## Data set of crystals of the CdI2 type: elastic constant C11 and Young's modulus

The elastic constant C11 and Young's modulus listed here for 8 crystals of the CdI2 type are calculated values. We obtained them with rev-vdW-DF2 in CP2K 2026.2. No calculation went into the mean atomic mass. It is derived from the formula of each crystal.

```json
[
  {"crystal": "HfO2", "mean atomic mass (u)": 70.16, "C11 (GPa)": 381.1, "Young's modulus (GPa)": 126},
  {"crystal": "ZrO2", "mean atomic mass (u)": 41.07, "C11 (GPa)": 339.4, "Young's modulus (GPa)": 90},
  {"crystal": "PtSe2", "mean atomic mass (u)": 117.67, "C11 (GPa)": 172.8, "Young's modulus (GPa)": 86},
  {"crystal": "NbS2", "mean atomic mass (u)": 52.34, "C11 (GPa)": 165.2, "Young's modulus (GPa)": 86},
  {"crystal": "TiS2", "mean atomic mass (u)": 37.33, "C11 (GPa)": 147.8, "Young's modulus (GPa)": 76},
  {"crystal": "TaSe2", "mean atomic mass (u)": 112.96, "C11 (GPa)": 138.3, "Young's modulus (GPa)": 70},
  {"crystal": "TiSe2", "mean atomic mass (u)": 68.60, "C11 (GPa)": 109.9, "Young's modulus (GPa)": 62},
  {"crystal": "SnS2", "mean atomic mass (u)": 60.94, "C11 (GPa)": 118.3, "Young's modulus (GPa)": 57}
]
```

The highest elastic constant C11 here is that of HfO2, 381.1 GPa, and the lowest is that of TiSe2, 109.9 GPa. Across the table, a higher Young's modulus tends to go with a higher elastic constant C11. Compare TiSe2 with SnS2. Although TiSe2 has the higher Young's modulus (62 GPa, against 57 GPa), its elastic constant C11 of 109.9 GPa is lower than the 118.3 GPa of SnS2.